Crystals that contain cadmium: calculated volume per atom, electronic permittivity and band gap

The table below lists the volume per atom, electronic permittivity and band gap of 17 crystals that contain cadmium. I calculated all values with PBE in VASP 6.6.1.

| crystal | structure | volume per atom (Å³) | electronic relative permittivity | band gap (eV) |
|---|---|---|---|---|
| CdF2 | fluorite | 13.8 | 2.818 | 2.9 |
| CdHSCl | P6_3mc | 22.4 | 3.746 | 2.5 |
| CdF2 | P4_2/mnm | 16.1 | 2.548 | 2.9 |
| MgCd2S3 | P3m1 | 25.1 | 5.321 | 1.5 |
| CaZn6CdS8 | P-42m | 22.1 | 5.698 | 1.9 |
| CdAl2O4 | spinel | 10.9 | 3.747 | 2.7 |
| CdHOF | P6_3mc | 12.9 | 2.862 | 2.2 |
| MgCdTe2 | I-42d | 35.3 | 6.800 | 1.4 |
| Sc2CdO4 | spinel | 13.4 | 4.589 | 2.7 |
| CdHSeCl | P6_3mc | 24.5 | 4.149 | 1.7 |
| Mg2ZnCdSe4 | P-42m | 26.7 | 5.864 | 1.6 |
| Ba3CdF8 | Pm-3m | 18.5 | 2.463 | 4.5 |
| HfAl2CdO6 | P-3m1 | 11.5 | 4.289 | 1.8 |
| MgCdS2 | P3m1 | 24.6 | 4.896 | 1.9 |
| Zn2CdS3 | Imm2 | 22.0 | 6.050 | 1.5 |
| MgCd2S3 | I-4m2 | 25.0 | 5.299 | 1.7 |
| CaZnCdS3 | P3m1 | 25.7 | 5.240 | 1.5 |

On the whole, the electronic permittivity is lower where the band gap is larger, though not in every case. Compare CaZn6CdS8 with CdHSeCl. Although CaZn6CdS8 has the larger band gap, 1.9 eV against 1.7 eV, its electronic permittivity of 5.698 is higher than that of CdHSeCl, 4.149. The mean electronic permittivity is 2.673 for the 4 crystals that contain fluorine and 5.053 for all other crystals here. PBE usually gives volumes slightly larger than measured, and so densities slightly too low.